**Crystals of space group P6/mmm: transverse speed of sound, longitudinal speed of sound, maximum zone-centre phonon frequency without LO shift and Poisson's ratio**

We calculated the transverse speed of sound, longitudinal speed of sound, maximum zone-centre phonon frequency without LO shift and Poisson's ratio of 9 crystals of space group P6/mmm with PET-OMat-S, using UPET. The values are collected below.

```
crystal   transverse speed of sound (km/s)  longitudinal speed of sound (km/s)  max. phonon at Γ, no LO shift (cm⁻¹)  Poisson's ratio
FeB2                                  4.15                                 7.5                                 825.8           0.2818
ZrFe6Si6                              3.85                                 7.0                                 472.6           0.2856
Al2Mo                                 3.62                                 6.7                                 407.9           0.2921
ThRu3Si2                              3.22                                 5.8                                 425.5           0.2754
YCo6Ge6                               3.22                                 5.7                                 334.9           0.2703
BaGa2                                 1.99                                 3.4                                 179.2           0.2397
Hf                                    1.97                                 3.5                                 105.2           0.2712
LaPd2Ge3                              1.55                                 3.9                                 228.5           0.4041
LaAg2                                 1.32                                 2.9                                 140.9           0.3734
```

Sorting by maximum zone-centre phonon frequency without LO shift roughly sorts by longitudinal speed of sound too: a higher maximum zone-centre phonon frequency without LO shift mostly goes with a higher longitudinal speed of sound. ThRu3Si2 goes against this tendency. Its maximum zone-centre phonon frequency without LO shift is higher than that of Al2Mo (425.5 cm⁻¹ against 407.9 cm⁻¹), yet its longitudinal speed of sound is lower (5.8 km/s against 6.7 km/s). At the two ends of the longitudinal speed of sound range are FeB2, with 7.5 km/s, and LaAg2, with 2.9 km/s.